**Calculated density of states near the Fermi level, mean nearest-neighbour distance and work function for films that contain carbon**

This table holds calculated density of states near the Fermi level, mean nearest-neighbour distance and work function for 9 films that contain carbon. The method was PBEsol, and the program was Quantum ESPRESSO.

| crystal | crystal structure | film | DOS within 0.2 eV of the Fermi level (states/eV per atom) | mean nearest-neighbour distance (Å) | work function (eV) |
|---|---|---|---|---|---|
| TiNbC(11-20) | P3m1 | 6.1 Å | 0.85 | 2.0581 | 3.35 |
| WMoC(100) | Pca2_1 | 6.0 Å | 0.69 | 2.0615 | 4.36 |
| TaNbCN(11-20) | R3m | 7.8 Å | 0.42 | 2.0922 | 3.96 |
| TiTa2C3(100) | C2/m | 6.6 Å | 0.23 | 2.1333 | 3.61 |
| TiNbC2(11-20) | R-3m | 7.7 Å | 0.35 | 2.1071 | 3.90 |
| Zr3CN(0001) | R-3 | 15.8 Å | 0.68 | 2.2102 | 4.64 |
| Ti3Si2C(100) | – | 10 Å, C at the surface | 0.51 | 2.2281 | 3.05 |
| Zr4TaC5(110) | I4/mmm | 6.9 Å | 0.16 | 2.2408 | 3.75 |
| YNiC2(010) | Amm2 | 4.5 Å | 0.72 | 1.7522 | 4.16 |

As a rule, though not in every case, the crystals with a larger mean nearest-neighbour distance have a lower density of states near the Fermi level. An exception is Zr3CN(0001). Its mean nearest-neighbour distance, 2.2102 Å, is larger than that of TaNbCN(11-20), 2.0922 Å, but its density of states near the Fermi level, 0.68 states/eV per atom, is higher than the 0.42 states/eV per atom of TaNbCN(11-20).